This entry collects change in volume per atom, substitution energy and distance to the site's neighbours for 11 aluminium-doped crystals. The values come from r2SCAN calculations carried out in VASP 6.6.1.

| crystal | crystal structure | defect | change in volume (%) | substitution energy (eV) | mean distance to neighbours (Å) |
|---|---|---|---|---|---|
| NiCu2 | fluorite | Al-doped, cell of 24 atoms | 1.75 | -0.8 | 2.4134 |
| SrAuSi3 | I4mm | Al-doped, cell of 25 atoms | 0.93 | -0.1 | 2.6138 |
| MoSi3C4 | P3m1 | Al-doped, cell of 32 atoms | 0.91 | 0.8 | 1.9857 |
| SiGe | P6_3mc | Al-doped, cell of 32 atoms | 0.79 | 0.5 | 2.4285 |
| Si5Ge9 | R3m | Al-doped, cell of 42 atoms | 0.20 | 0.3 | 2.4423 |
| Ag | fcc | Al-doped, cell of 27 atoms | -0.35 | -0.1 | 2.8759 |
| Cd5HgS6 | Pm | Al-doped, cell of 24 atoms | -0.81 | -0.3 | 2.2932 |
| IrO2 | P4_2/mnm | Al-doped, cell of 24 atoms | -2.07 | -5.8 | 1.9145 |
| MoSn3S8 | R-3m | Al-doped, cell of 24 atoms | -2.43 | -1.4 | 2.4565 |
| Rh2Bi | antifluorite | Al-doped, cell of 24 atoms | -2.55 | -1.2 | 2.5101 |
| CaMgF4 | I4_1md | Al-doped, cell of 24 atoms | -3.12 | 4.6 | 1.8414 |

The substitution energy shows no obvious dependence on the distance to the site's neighbours across the table. Of the crystals listed, Al-doped CaMgF4 has the highest substitution energy (4.6 eV) and Al-doped IrO2 the lowest (-5.8 eV).